Computed gap between filled and empty levels, outward shift of the neighbours and maximum shift of a host atom of point defects in crystals that contain lanthanum

For 7 point defects in crystals that contain lanthanum, the table gives the gap between filled and empty levels, outward shift of the neighbours and maximum shift of a host atom that Quantum ESPRESSO yields at the PBE level.

```
crystal	crystal structure	defect	gap between filled and empty levels (eV)	mean outward shift of neighbours (Å)	max. shift of a host atom (Å)
La2MgGeO6	Pmm2	O vacancy (site 1 of 5), cell of 29 atoms	2.98	-0.53	0.69
LaAlO3	Imma	O vacancy (site 1 of 2), cell of 39 atoms	1.36	0.01	0.05
La5YO9	P3m1	La vacancy (site 2 of 5), cell of 44 atoms	0.00	0.35	1.03
La3YO6	P3m1	O vacancy (site 2 of 6), cell of 29 atoms	0.79	0.09	0.54
LaYAl2O6	R32	Y vacancy, cell of 39 atoms	0.00	0.23	0.23
LaNbSi2O8	I-4m2	O vacancy (site 2 of 2), cell of 35 atoms	0.79	-0.09	0.21
LaYO3	P3m1	O vacancy (4-fold site), cell of 29 atoms	0.65	0.00	0.10
```

Crystals with a larger gap between filled and empty levels mostly have a smaller outward shift of the neighbours. The O vacancy in LaAlO3 and the O vacancy in LaNbSi2O8 run against this tendency: the O vacancy in LaAlO3 has the larger gap between filled and empty levels of the two (1.36 eV against 0.79 eV), yet its outward shift of the neighbours, 0.01 Å, is larger than that of the O vacancy in LaNbSi2O8, -0.09 Å. Averaged over the 4 crystals that contain yttrium, the gap between filled and empty levels comes to 0.36 eV, against 1.71 eV for the rest.